## Summary of band gap, ionisation energy and electron affinity for films with (11-20) faces

Below are the band gap, ionisation energy and electron affinity of 19 films with (11-20) faces. All values were calculated with revPBE+D3(BJ) in CP2K. All structures had first been relaxed with PBE.

<table>
<tr><th>crystal</th><th>crystal structure</th><th>film</th><th>band gap (eV)</th><th>ionisation energy (eV)</th><th>electron affinity (eV)</th></tr>
<tr><td>AlH3(11-20)</td><td>R-3c</td><td>11.2 Å</td><td>1.8</td><td>6.68</td><td>4.9</td></tr>
<tr><td>AlGaO3(11-20)</td><td>R-3</td><td>4.9 Å</td><td>2.0</td><td>6.63</td><td>4.6</td></tr>
<tr><td>Al2AsP(11-20)</td><td>R3m</td><td>9.9 Å</td><td>1.0</td><td>5.38</td><td>4.4</td></tr>
<tr><td>GaInAsN(11-20)</td><td>P3m1</td><td>5.6 Å</td><td>0.3</td><td>4.69</td><td>4.4</td></tr>
<tr><td>InBP2(11-20)</td><td>R3m</td><td>7.4 Å</td><td>0.6</td><td>4.92</td><td>4.3</td></tr>
<tr><td>GaIn4Sb3As2(11-20)</td><td>R3m</td><td>6.8 Å</td><td>0.5</td><td>4.70</td><td>4.2</td></tr>
<tr><td>InN(11-20)</td><td>wurtzite</td><td>3.6 Å</td><td>1.2</td><td>5.40</td><td>4.2</td></tr>
<tr><td>Si2GeC(11-20)</td><td>R3m</td><td>3.6 Å</td><td>0.9</td><td>5.11</td><td>4.2</td></tr>
<tr><td>InAlN2(11-20)</td><td>P3m1</td><td>6.7 Å</td><td>1.2</td><td>5.37</td><td>4.2</td></tr>
<tr><td>Al2GaIn2P5(11-20)</td><td>R3m</td><td>8.0 Å</td><td>1.5</td><td>5.57</td><td>4.1</td></tr>
<tr><td>Ga2SbAs(11-20)</td><td>P3m1</td><td>4.2 Å</td><td>1.6</td><td>5.10</td><td>3.5</td></tr>
<tr><td>ZnCdSe2(11-20)</td><td>R3m</td><td>4.2 Å</td><td>2.3</td><td>5.72</td><td>3.4</td></tr>
<tr><td>LaGaO3(11-20)</td><td>R-3c</td><td>8.4 Å</td><td>2.6</td><td>6.00</td><td>3.4</td></tr>
<tr><td>AlB3N4(11-20)</td><td>P3m1</td><td>4.1 Å</td><td>1.8</td><td>5.14</td><td>3.4</td></tr>
<tr><td>CdTe(11-20)</td><td>wurtzite</td><td>9.3 Å</td><td>1.7</td><td>5.00</td><td>3.3</td></tr>
<tr><td>Cs2RbNaI4(11-20)</td><td>–</td><td>11 Å, Na at the surface</td><td>3.6</td><td>5.30</td><td>1.7</td></tr>
<tr><td>Cs2RbTlI4(11-20)</td><td>–</td><td>11 Å, Tl at the surface</td><td>3.6</td><td>5.24</td><td>1.7</td></tr>
<tr><td>Cs2RbKI4(11-20)</td><td>–</td><td>11 Å, K at the surface</td><td>3.6</td><td>5.18</td><td>1.6</td></tr>
<tr><td>CsRbI2(11-20)</td><td>–</td><td>11 Å, Rb at the surface</td><td>3.6</td><td>5.11</td><td>1.5</td></tr>
</table>

Taken as a group, the 4 crystals that contain rubidium averaged 3.6 eV in band gap, the remaining ones 1.4 eV. A larger band gap tended to go with a smaller electron affinity. AlH3(11-20) and GaIn4Sb3As2(11-20) went against this. AlH3(11-20) had the larger band gap, 1.8 eV against 0.5 eV, but its electron affinity, 4.9 eV, was larger than the 4.2 eV of GaIn4Sb3As2(11-20).